## A look at formation energy, volume per atom, density and density of states near the Fermi level in crystals that contain hafnium

For 13 crystals that contain hafnium, we calculated the formation energy, volume per atom, density and density of states near the Fermi level with PBE, using VASP, and gathered the results in the table.

```
crystal	structure	formation energy (eV/atom)	volume per atom (Å³)	density (g/cm³)	DOS within 0.2 eV of the Fermi level (states/eV per atom)
HfRu2MoN2	P4mm	0.18	12.780	10.93	0.805
HfWTe8	P422	-0.24	30.598	7.51	0.305
HfAlSiC	R3m	-0.28	14.401	7.08	0.401
HfSiN	Cmmm	-0.30	13.914	8.77	0.520
HfW2N3	P-3m1	-0.44	10.734	15.17	0.414
HfV2SiC2	P3m1	-0.51	12.111	7.60	0.627
HfW2MoN4	P-3m1	-0.53	10.571	13.71	0.358
HfNb3Si4	Pm	-0.62	15.906	7.43	0.525
HfTaCN	Pmm2	-0.73	11.892	13.46	0.625
HfTi2CN2	I4mm	-1.49	10.620	8.19	0.332
Hf2Ti2VN5	R-3m	-1.56	10.279	9.27	0.471
Hf2NO	R-3m	-1.96	11.797	13.62	0.422
Sr2HfNbO6	I4/m	-3.10	13.633	6.61	0.258
```

A higher density mostly comes with a smaller volume per atom. Compare HfRu2MoN2 with HfTi2CN2. HfRu2MoN2 has a higher density, 10.93 g/cm³ against 8.19 g/cm³, and still its volume per atom, at 12.780 Å³, is larger than that of HfTi2CN2, at 10.620 Å³. HfRu2MoN2 is the denser of the two even though each of its atoms has more room. The reason is that its atoms are heavier on average, 84.1 u against 52.4 u for HfTi2CN2. Density is mean atomic mass divided by volume per atom, so the heavier atoms more than make up for the extra volume. A further case involves HfWTe8 and Sr2HfNbO6: although HfWTe8 has the higher density, 7.51 g/cm³ to the 6.61 g/cm³ of Sr2HfNbO6, the volume per atom of HfWTe8 is larger, 30.598 Å³ against 13.633 Å³. The heavier atoms of HfWTe8 settle the comparison with Sr2HfNbO6. They average 138.3 u, while those of Sr2HfNbO6 average 54.3 u. Because density equals mean atomic mass over volume per atom, this outweighs the larger volume per atom of HfWTe8, and HfWTe8 is the denser crystal. The density barely differs between HfWTe8 (7.51 g/cm³) and HfV2SiC2 (7.60 g/cm³), but the volume per atom clearly does, at 30.598 Å³ and 12.111 Å³. Of all the crystals here, HfWTe8 has the largest volume per atom (30.598 Å³) and Hf2Ti2VN5 the smallest (10.279 Å³). On average, the volume per atom is 11.573 Å³ for the 8 crystals that contain nitrogen and 17.330 Å³ for the others.

Expect slightly low densities here, since PBE usually gives volumes a little larger than measured.